Calculations with PBE in VASP yielded the volume per atom, elastic constant C44, elastic constant C12 and elastic constant C11 of 7 crystals that contain rhodium, which are listed below.

```
crystal    structure  volume per atom (Å³)  C44 (GPa)  C12 (GPa)  C11 (GPa)
Co2RhRu       P4/mmm                12.290        181     103.78      432.9
TiRh3     Cu3Au type                14.239        169     176.85      341.3
Zn2RhRu      Heusler                13.860        111     159.68      208.1
FeRh       CsCl type                13.584        107     165.19      260.3
AlAgRhRu       F-43m                14.768         97     162.49      217.6
Pd3Rh     Cu3Au type                14.966         95     161.02      243.1
RhGe       CsCl type                14.592         42     189.29      148.5
```

For most of the crystals, a larger volume per atom goes together with a lower elastic constant C44. An exception is TiRh3: its volume per atom (14.239 Å³) is larger than that of FeRh (13.584 Å³), yet its elastic constant C44 (169 GPa) is higher than that of FeRh (107 GPa). The largest volume per atom in the table is that of Pd3Rh, at 14.966 Å³, whereas Co2RhRu, at 12.290 Å³, has the smallest. Volumes obtained with PBE tend to exceed measured ones slightly, so the corresponding densities are expected to be somewhat low.